## Minimum direct gap, volume per atom and density of crystals of space group R3m that contain bromine

Here are the calculated minimum direct gap, volume per atom and density of 6 crystals of space group R3m that contain bromine. Method: r2SCAN, run in GPAW.

```
crystal    minimum direct gap (eV)  volume per atom (Å³)  density (g/cm³)
Y2CdP2Br2                      0.8                29.362              4.1
KSe3Br                         1.4                35.275              3.4
KS3Br                          1.9                32.332              2.2
NaAgBrCl                       3.0                23.536              4.3
NaBrO3                         3.8                15.920              3.1
CsBrO3                         4.4                20.216              4.3
```

The volume per atom is largest for KSe3Br, with 35.275 Å³, and smallest for NaBrO3, with 15.920 Å³. Where the minimum direct gap is larger, the volume per atom is usually smaller. KSe3Br is an exception. Its minimum direct gap is larger than that of Y2CdP2Br2 (1.4 eV against 0.8 eV), but its volume per atom is larger (35.275 Å³ against 29.362 Å³).